### Elastic constant C13 and shear modulus of crystals of space group I-42d

The elastic constant C13 and shear modulus given here for 11 crystals of space group I-42d were obtained by calculation, using PET-OMAD-S as implemented in UPET 0.3.1.

```
crystal  C13 (GPa)  shear modulus (GPa)
GaAlN2       145.3               106.72
TiAlN2       162.3                77.14
Ga2AsP        52.8                41.45
ZnGeAs2       48.0                36.83
CdSiAs2       51.1                31.24
MgSiAs2       52.7                23.32
LiAlS2        39.8                21.50
ZnSnSb2       35.3                20.42
NaAlS2        29.5                13.91
CuSnP2        73.5                12.06
MgHgTe2       34.0                 8.20
```

As a general tendency, the shear modulus is higher where the elastic constant C13 is higher. Not every pair follows the trend. CuSnP2, whose elastic constant C13 is higher than that of ZnGeAs2 (73.5 GPa versus 48.0 GPa), has a shear modulus of 12.06 GPa, which is lower than the 36.83 GPa found for ZnGeAs2.